This file holds band gap and electron affinity for 12 films that contain oxygen. The values come from AM05 calculations run in SIESTA. Before these calculations, all structures had been relaxed with r2SCAN.

\begin{tabular}{lrrrr}
\hline
crystal & crystal structure & film & band gap (eV) & electron affinity (eV) \\
\hline
WO3(11-20) & P6/mmm & 12.4 Å & 0.6 & 6.273 \\
GeSnO4(100) & I-4m2 & 7.8 Å & 1.5 & 5.007 \\
SiO2(001) & C2/c & 13.7 Å & 2.0 & 4.699 \\
Zn3SO2(110) & Cmc2\_1 & 15.3 Å & 1.8 & 4.481 \\
TiGeO4(001) & P2\_1/c & 4.9 Å & 2.3 & 4.454 \\
SiGeO4(001) & P2\_1/c & 9.4 Å & 2.6 & 4.322 \\
Ta2O5(010) & Pmmn & 6.5 Å & 1.7 & 3.671 \\
ZrTiO4(010) & P2\_1/m & 3.8 Å & 4.0 & 3.351 \\
Ba2YNbO6(110) & Fm-3m & 11.9 Å & 2.9 & 2.074 \\
Y2Si2O7(010) & P2\_1/c & 16.2 Å & 4.4 & 1.809 \\
LaLuO3(11-20) & P3m1 & 7.5 Å & 3.2 & 0.676 \\
LiBO2(010) & P2\_1/c & 6.6 Å & 5.7 & 0.636 \\
\hline
\end{tabular}

Crystals with a larger band gap mostly have a smaller electron affinity. There are exceptions. One exception is SiO2(001). It has a larger band gap than Ta2O5(010) (2.0 eV against 1.7 eV), but its electron affinity is larger (4.699 eV against 3.671 eV). Among these crystals, the electron affinity of WO3(11-20) is largest, at 6.273 eV. The electron affinity of LiBO2(010) is smallest, at 0.636 eV.